Notes on shear modulus, mean nearest-neighbour distance and Poisson's ratio in crystals that contain silicon

The table lists shear modulus, mean nearest-neighbour distance and Poisson's ratio for 10 crystals that contain silicon, all calculated with SevenNet-l3i5 in SevenNet 0.13.0.

```
crystal             shear modulus (GPa)  mean nearest-neighbour distance (Å)  Poisson's ratio
TaSi2C3 (Imm2)                    70.44                               1.9345            0.323
In4Si2GeSnO14 (Cm)                45.27                               1.8115            0.322
SnSiO4 (P-42_1m)                 121.83                               1.8451            0.257
Cd4SiSnO8 (F-43m)                 32.48                               1.9648            0.386
Hf6Co3NiSi6 (Cm)                  68.32                               2.4510            0.330
ZrHfSiGeO8 (I-4)                  86.18                               1.8010            0.327
LuNbSi2O8 (I-4m2)                 90.30                               1.7252            0.316
CoNiIrSi6 (Imm2)                  23.14                               2.3443            0.428
W5SiB2 (I4/mcm)                  101.03                               2.3277            0.362
ThPt2Si2 (Fmmm)                   43.43                               2.6001            0.371
```

Of all entries, SnSiO4 shows the highest shear modulus (121.83 GPa) and CoNiIrSi6 the lowest (23.14 GPa). The Poisson's ratio broadly runs against the shear modulus: a higher shear modulus usually comes with a lower Poisson's ratio. The trend fails for W5SiB2 and In4Si2GeSnO14. Although the shear modulus of W5SiB2 is higher (101.03 GPa, against 45.27 GPa), its Poisson's ratio is higher, at 0.362 against 0.322. Caution: some of these crystals exist only on paper, and the calculations cannot tell which of them can be made.